**Mean nearest-neighbour distance, density of states near the Fermi level and surface energy in a set of films that contain silicon**

For 9 films that contain silicon, the mean nearest-neighbour distance, density of states near the Fermi level and surface energy were calculated with PBEsol using the unnamed code. The results are collected in the following table.

\begin{tabular}{lrrrrr}
\hline
crystal & crystal structure & film & mean nearest-neighbour distance (Å) & DOS within 0.2 eV of the Fermi level (states/eV per atom) & surface energy (J/m²) \\
\hline
NiSi(001) & P2\_13 & 13.4 Å & 2.3123 & 0.35 & 1.1 \\
Si4GeC(11-20) & P3m1 & 5.4 Å & 2.1182 & 0.20 & 0.8 \\
Si3C(11-20) & R3m & 13.2 Å & 1.9957 & 0.25 & 0.9 \\
Sc2Pt3Si2(010) & Pbam & 13.0 Å & 2.5228 & 0.41 & 2.0 \\
NiPdSi(010) & Amm2 & 22.5 Å & 2.3284 & 0.30 & 1.8 \\
Hf2SiC(100) & Pmn2\_1 & 6.4 Å & 2.2325 & 0.39 & 2.3 \\
W2MoSi4Ge2(100) & Fmm2 & 9.2 Å & 2.5410 & 0.59 & 2.3 \\
NiPdSi2(100) & Pmn2\_1 & 11.9 Å & 2.3009 & 0.38 & 1.8 \\
Cu2SiTe3(100) & Imm2 & 6.3 Å & 2.4869 & 0.84 & 0.3 \\
\hline
\end{tabular}

As a rule, though not without exceptions, a higher density of states near the Fermi level is accompanied by a larger mean nearest-neighbour distance. The trend does not hold for all pairs. The density of states near the Fermi level of Hf2SiC(100) is higher than that of NiPdSi(010) (0.39 states/eV per atom against 0.30 states/eV per atom), but its mean nearest-neighbour distance is smaller (2.2325 Å against 2.3284 Å).

For the rest of the table the mean density of states near the Fermi level is 0.48 states/eV per atom, whereas for the 3 crystals that contain carbon it is 0.28 states/eV per atom. Among the entries, Cu2SiTe3(100) has the highest density of states near the Fermi level, at 0.84 states/eV per atom, and Si4GeC(11-20) has the lowest density of states near the Fermi level, at 0.20 states/eV per atom.